This table covers 17 crystals of space group R3. Their band gaps come from PBEsol calculations run in CP2K. All calculations use structures previously relaxed with r2SCAN. The mean atomic mass column is derived from each formula rather than computed.

| crystal | mean atomic mass (u) | band gap (eV) |
|---|---|---|
| Li7VO6 | 13.97 | 1.9 |
| Li2ZrSO6 | 23.32 | 2.9 |
| Li2ZrSeO6 | 28.01 | 2.2 |
| Li2TiTeO6 | 28.53 | 2.4 |
| Li2ZrTeO6 | 32.87 | 3.1 |
| Li2ZrWO6 | 38.49 | 3.3 |
| Al2Ga3InN6 | 38.50 | 2.0 |
| Sc2Ga3InN6 | 41.50 | 1.8 |
| Li2HfTeO6 | 41.60 | 3.3 |
| Nb3MoO6 | 47.07 | 0.0 |
| Co4Si3Ge | 49.08 | 0.0 |
| AlIn5N6 | 57.09 | 0.2 |
| CsHgAs3O6 | 59.48 | 1.5 |
| GaIn5N6 | 60.66 | 0.0 |
| Pd4Se3S5 | 68.57 | 0.0 |
| Ta3MoO6 | 73.48 | 0.0 |
| Nb3V3CoRh | 74.17 | 0.0 |

The band gap increases step by step along Li2TiTeO6 2.4 eV, Li2ZrTeO6 3.1 eV, Li2HfTeO6 3.3 eV, where only one element changes down a group. As the mean atomic mass increases, the band gap mostly decreases. The tendency fails for Li2HfTeO6 and Li7VO6. Although Li2HfTeO6 has the higher mean atomic mass, 41.60 u against 13.97 u, its band gap of 3.3 eV is larger than the 1.9 eV of Li7VO6. With almost equal mean atomic masses of 59.48 u and 60.66 u, the crystals CsHgAs3O6 and GaIn5N6 still differ in band gap, at 1.5 eV and 0.0 eV. Split by whether they contain lithium, the crystals differ in mean band gap: 2.7 eV for those 7, 0.6 eV for the others.